Point defects in crystals that contain niobium: maximum gap near the Fermi level and maximum atomic spin moment

Listed are 8 point defects in crystals that contain niobium with their maximum gap near the Fermi level and maximum atomic spin moment, as calculated with HSE06 in VASP. The crystal structures were relaxed beforehand with r2SCAN.

| crystal | crystal structure | defect | max. gap near the Fermi level (eV) | max. spin moment of an atom (μB) |
|---|---|---|---|---|
| Ba3MgTaNbO9 | P3m1 | Ba vacancy (site 1 of 3), cell of 29 atoms | 3.37 | 0.537 |
| LiNbO2 | P6_3/mmc | 25% Ti | 2.27 | 0.852 |
| NbPO5 | P4/nmm | Sn-doped, cell of 28 atoms | 3.29 | 0.745 |
| LiNbO3 | R3c | Ir-doped, cell of 40 atoms | 1.38 | 1.213 |
| ScNbSi2O8 | I-4m2 | Ga-doped, cell of 36 atoms | 4.01 | 0.084 |
| NbAsO5 | P4/nmm | Mo-doped, cell of 28 atoms | 3.15 | 0.599 |
| Ba3Nb2O8 | R-3m | Ge-doped, cell of 26 atoms | 5.18 | 0.478 |
| Lu2TaNbO8 | P2 | Lu vacancy (site 2 of 2), cell of 23 atoms | 2.36 | 0.471 |

Of the crystals listed, Ge-doped Ba3Nb2O8 has the largest maximum gap near the Fermi level (5.18 eV) and Ir-doped LiNbO3 the smallest maximum gap near the Fermi level (1.38 eV). Crystals with a larger maximum gap near the Fermi level mostly have a smaller maximum atomic spin moment. Against this tendency, the Ba vacancy in Ba3MgTaNbO9 has a larger maximum gap near the Fermi level than the Lu vacancy in Lu2TaNbO8 (3.37 eV against 2.36 eV) and still a larger maximum atomic spin moment (0.537 μB against 0.471 μB).